### Calculated change in volume per atom, density of states near the Fermi level and distance to the site's neighbours for point defects in crystals that contain silicon

This table holds change in volume per atom, density of states near the Fermi level and distance to the site's neighbours for 7 point defects in crystals that contain silicon. The values come from TPSS calculations in VASP.

```
crystal   crystal structure                                                                defect  change in volume (%)  DOS within 0.4 eV of the Fermi level (states/eV per atom)  mean distance to neighbours (Å)
W5Si8Ge2               I4mm                                                                20% Nb                  1.38                                                      0.201                           2.6938
Si8Ge7C                Amm2                                                              14.3% As                 -0.40                                                      0.135                           2.4103
Fe11Si5               Pm-3m                                                                20% Sb                  5.41                                                      0.760                           2.5211
PtIrSi2              Pmn2_1                                            Bi-doped, cell of 32 atoms                  3.14                                                      0.181                           2.7621
Ti2SiGe                Pmma                                                                25% Sb                  3.74                                                      0.719                           2.7372
NiSi2                I4/mmm  Al-doped, −0.75% biaxial strain in the (001) plane, cell of 24 atoms                  3.48                                                      0.312                           2.4619
Cr3Si                 Pm-3n                                                                25% As                  1.09                                                      0.714                           2.5293
```

As a rule, a higher density of states near the Fermi level goes with a larger change in volume per atom in this table. One exception: Cr3Si with 25% As has a higher density of states near the Fermi level than Bi-doped PtIrSi2 (0.714 states/eV per atom against 0.181 states/eV per atom), while its change in volume per atom is smaller (1.09 % against 3.14 %). Fe11Si5 with 20% Sb has the highest density of states near the Fermi level in the table (0.760 states/eV per atom), and Si8Ge7C with 14.3% As has the lowest (0.135 states/eV per atom).